**Crystals that contain calcium, effective electron mass and minimum direct gap**

Here are calculated effective electron mass and minimum direct gap for 8 crystals that contain calcium. The calculations were done with LDA in FLEUR MaX-R8.1. The crystal structures were relaxed with r2SCAN before these calculations. The mean atomic mass is not a calculated result. It follows from the formula.

```
crystal                     electron mass (mₑ)  mean atomic mass (u)  minimum direct gap (eV)
CaMgBiF (P4/nmm)                         0.240                  73.1                     0.85
NaCaBr3 (cubic perovskite)               0.405                  60.6                     3.18
CaTlBr3 (cubic perovskite)               0.456                  96.8                     3.43
CaHfO3 (cubic perovskite)                0.484                  53.3                     3.76
CaZrO3 (cubic perovskite)                0.503                  35.9                     3.52
CaTiO3 (cubic perovskite)                0.525                  27.2                     2.26
Ca2NCl (R-3m)                            0.580                  32.4                     2.22
Ca2OF2 (Cmmm)                            0.596                  26.8                     3.14
```

- Effective electron mass ranges from 0.240 mₑ for CaMgBiF up to 0.596 mₑ for Ca2OF2.
- On the whole, effective electron mass falls as mean atomic mass rises in this table, with some exceptions.
- One case against the trend: for CaTlBr3 the mean atomic mass is 96.8 u and the effective electron mass is 0.456 mₑ, for CaMgBiF the mean atomic mass is 73.1 u and the effective electron mass is 0.240 mₑ. The higher mean atomic mass here comes with the larger effective electron mass.
- Down the group, the effective electron mass falls each time: CaTiO3 0.525 mₑ, CaZrO3 0.503 mₑ, CaHfO3 0.484 mₑ.